Screening results: band gap, effective electron mass and effective hole mass for crystals that contain aluminium

For this screening we calculated the band gap, effective electron mass and effective hole mass of 6 crystals that contain aluminium using LDA as implemented in CP2K, and the results are collected in the table. Before these calculations, all structures had been relaxed with r2SCAN. Unlike the other columns, the mean atomic mass is taken straight from the formula.

| crystal | structure | band gap (eV) | electron mass (mₑ) | hole mass (mₑ) | mean atomic mass (u) |
|---|---|---|---|---|---|
| Al2BP3 | P3m1 | 0.932 | 0.4 | 0.399 | 26 |
| Sc7AlN8 | Fmm2 | 0.482 | 0.4 | 0.363 | 28 |
| Al2Ga3N5 | I-4m2 | 2.592 | 0.2 | 0.503 | 33 |
| LaScAl2O6 | P4/mmm | 1.894 | 0.6 | 0.743 | 33 |
| Al3Ga3In2N8 | Pm | 1.134 | 0.2 | 0.606 | 39 |
| AlIn2N3 | P3m1 | 0.391 | 0.1 | 0.240 | 50 |

The band gap spans from 0.391 eV for AlIn2N3 up to 2.592 eV for Al2Ga3N5. As a rule, though not without exceptions, a crystal with a larger band gap in this table also has a larger effective hole mass. Not every crystal fits, though. Al2Ga3N5 has a band gap of 2.592 eV against 1.894 eV for LaScAl2O6, but its effective hole mass, at 0.503 mₑ, is smaller than the 0.743 mₑ of LaScAl2O6.